Below you'll find the lattice parameters a of 10 crystals of space group I4/mmm. Everything was calculated in the unnamed plane-wave code at the r2SCAN level. The mean atomic mass is fixed by the formula alone and isn't an output of the calculations.

```
crystal	a (Å)	mean atomic mass (u)
SnF4	4.08	38.9
SrO2	3.54	39.9
LaC2	3.95	54.3
PbF4	4.29	56.6
CsBrF	4.30	77.3
WSi2	3.21	80.0
MoGe2	3.32	80.4
Sr2Sb	5.04	99.0
VPt3	3.86	159.0
ZrAu2	3.58	161.7
```

Sorting by mean atomic mass doesn't put lattice parameter a in any recognisable order here. Sr2Sb has the largest lattice parameter a here, 5.04 Å. At the other end is WSi2, with 3.21 Å.